The calculated effective electron mass and band gap of a set of crystals of space group Cm

Using LDA in CP2K, we calculated the effective electron mass and band gap of 10 crystals of space group Cm, and the results are collected in the table below. Before any of these values were calculated, the structures were relaxed using r2SCAN. The figure for mean atomic mass is no product of the calculations: the formula fixes it.

```
crystal         electron mass (mₑ)  band gap (eV)  mean atomic mass (u)
YScGa4N6                       0.5          2.616                 41.40
CaMg2ZnCd2Se6                  0.1          1.230                 71.06
CaMg2ZnCd2S6                   0.2          1.814                 47.60
Sc2Al3InCd3O12                 0.4          1.770                 38.80
Mg3Sc2Al3InO12                 0.4          3.564                 26.22
Sc3Al3Ga2N8                    0.7          1.412                 29.21
ScGaO3                         0.4          2.737                 32.54
Zn5HgTe6                       0.1          0.757                107.76
Cd5PbSe4S2                     0.2          0.561                 95.77
Y7AlN8                         0.5          1.058                 47.59
```

On the whole, crystals with a higher mean atomic mass have a smaller band gap, though the rule is not strict. The comparison of YScGa4N6 with Sc3Al3Ga2N8 goes against the trend. With 41.40 u to 29.21 u, YScGa4N6 has the higher mean atomic mass, but with 2.616 eV to 1.412 eV, its band gap is the larger of the two. Averaged over the 3 crystals that contain oxygen, the band gap is 2.690 eV. For the others, it is 1.350 eV. For band gap, Mg3Sc2Al3InO12 sits at the upper end of the table with 3.564 eV and Cd5PbSe4S2 at the lower end with 0.561 eV. These results do not reveal whether each crystal can be produced in practice. A few of them exist only on paper.